Computed volume per atom and density across crystals of three elements

For 9 crystals of three elements, the table gives the volume per atom and density. These are calculated values, obtained with LDA in CP2K.

```
crystal	structure	volume per atom (Å³)	density (g/cm³)
Al4P3N	Amm2	17.1	2.607
Mg2ZnS3	I-4m2	21.1	2.755
YScN2	P-4m2	15.5	4.331
CoNi4Si10	R-3m	12.5	5.087
Al2Ga3N5	R3m	10.8	5.119
Ti3CN2	P2_1/m	9.3	5.487
ZnTe2C	R3m	21.0	6.571
HgPb3Se4	R3m	33.4	7.073
GaNi6Si	P4/mmm	10.4	9.006
```

Knowing the density of a crystal here tells you little about its volume per atom, because the two do not track each other in any clear way. Mean atomic mass in u, divided by volume per atom in Å³, and multiplied by 1.6605: that is the density in g/cm³. The density spans a range from 2.607 g/cm³ for Al4P3N up to 9.006 g/cm³ for GaNi6Si, which mark the lowest and highest values in the set.